Computed values of volume per atom, transverse speed of sound and formation energy in crystals of space group C2/m that contain selenium

This table covers 12 crystals of space group C2/m that contain selenium. For each crystal it gives volume per atom, transverse speed of sound and formation energy. The values come from MACE-MPA-0 calculations run in MACE.

\begin{tabular}{lrrr}
\hline
crystal & volume per atom (Å³) & transverse speed of sound (km/s) & formation energy (eV/atom) \\
\hline
TlAg3Se2 & 24.89 & 1.1 & -0.19 \\
KHgSe & 32.04 & 1.2 & -0.68 \\
Sb4Te3Se3 & 31.94 & 1.4 & -0.20 \\
TiPtSn2Se8 & 25.94 & 1.5 & -0.51 \\
CdPb3Se4 & 28.43 & 1.5 & -0.54 \\
HfCu2Se3 & 21.55 & 1.7 & -0.74 \\
Pb2SeS & 28.74 & 1.7 & -0.56 \\
Sn4TeSeS2 & 27.63 & 1.8 & -0.37 \\
In4TeSeO4 & 19.53 & 2.0 & -1.19 \\
NaLiY2Se4 & 24.85 & 2.3 & -1.71 \\
HfTi3Se8 & 22.88 & 2.4 & -1.02 \\
MgCdSe2O8 & 14.02 & 2.7 & -1.31 \\
\hline
\end{tabular}

The highest transverse speed of sound in the table is that of MgCdSe2O8, 2.7 km/s. The lowest is that of TlAg3Se2, 1.1 km/s. Sorting by transverse speed of sound gives a rough picture of the formation energy. Crystals with a higher transverse speed of sound mostly have a lower formation energy. The tendency does not hold for every pair. For Sn4TeSeS2, the transverse speed of sound is higher than for KHgSe (1.8 km/s and 1.2 km/s), but the formation energy is higher (−0.37 eV/atom and −0.68 eV/atom).